# Computed band gaps for crystals of space group Ima2

r2SCAN calculations performed in GPAW 26.7.0 provide the band gaps of the 8 crystals of space group Ima2 collected here. All values refer to crystal structures that had been relaxed with PBE in an earlier step. No calculation is needed for the mean atomic mass, which follows from the composition given by the formula.

| crystal | band gap (eV) | mean atomic mass (u) |
|---|---|---|
| In2Pb2O5 | 1.676 | 80 |
| K2NaAlAsP | 1.728 | 39 |
| Sr2In2O5 | 1.369 | 54 |
| GaAlP2 | 1.950 | 40 |
| GeSnN2 | 0.974 | 55 |
| GaAlN2 | 3.235 | 31 |
| YZr2Al3Ni3 | 0.000 | 59 |
| Na3LiBrCl3 | 4.894 | 33 |

With 4.894 eV, Na3LiBrCl3 has the largest band gap of all entries, whereas the band gap of YZr2Al3Ni3, 0.000 eV, is the smallest. A larger band gap is, for most entries, accompanied by a lower mean atomic mass. The trend does not hold for In2Pb2O5 and GeSnN2. Although the band gap of In2Pb2O5, 1.676 eV, is larger than that of GeSnN2, 0.974 eV, the mean atomic mass of In2Pb2O5 (80 u) is higher than that of GeSnN2 (55 u).